This table holds calculated density of states near the Fermi level and work function of 6 films with (100) faces. Method: vdW-DF-cx, program: VASP. The crystal structures were relaxed beforehand with PBE.

```
crystal,crystal structure,film,DOS within 0.2 eV of the Fermi level (states/eV per atom),work function (eV)
Li3In(100),I4/mmm,8.4 Å,0.44,3.53
BaCuRuAs2(100),I-4m2,8.3 Å,0.61,3.68
Ta2NbMo3(100),–,"10 Å, Nb at the surface",1.33,3.94
NbW2(100),Fmmm,4.8 Å,1.40,4.12
ZrPtGe2(100),Pmn2_1,8.2 Å,0.53,4.24
Al4CuRu(100),I422,9.0 Å,0.57,4.41
```

Here the density of states near the Fermi level says little about the work function. The highest density of states near the Fermi level belongs to NbW2(100) (1.40 states/eV per atom), the lowest to Li3In(100) (0.44 states/eV per atom).